### The bulk modulus, shear modulus and lattice parameter b of crystals of space group I2_12_12_1 that contain arsenic

Calculations with r2SCAN in VASP supplied the bulk modulus, shear modulus and lattice parameter b of the 7 crystals of space group I2_12_12_1 that contain arsenic shown in the table.

```
crystal,bulk modulus (GPa),shear modulus (GPa),b (Å)
CdSiSbAs,58.21,29,6.206
AlGaSbAs,63.29,39,5.924
MgGeSbAs,51.00,25,6.251
CdSiAsP,75.79,38,5.844
MgSiAsP,72.73,35,5.848
MgGeAsP,65.97,33,5.892
AlGaBiAs,56.85,34,6.023
```

MgGeSbAs shows the largest lattice parameter b in the table (6.251 Å), while CdSiAsP shows the smallest lattice parameter b (5.844 Å). Crystals with a larger lattice parameter b generally have a lower bulk modulus. Take CdSiSbAs and AlGaBiAs. The lattice parameter b of CdSiSbAs is larger, 6.206 Å against 6.023 Å, but its bulk modulus, 58.21 GPa, is higher than that of AlGaBiAs, 56.85 GPa.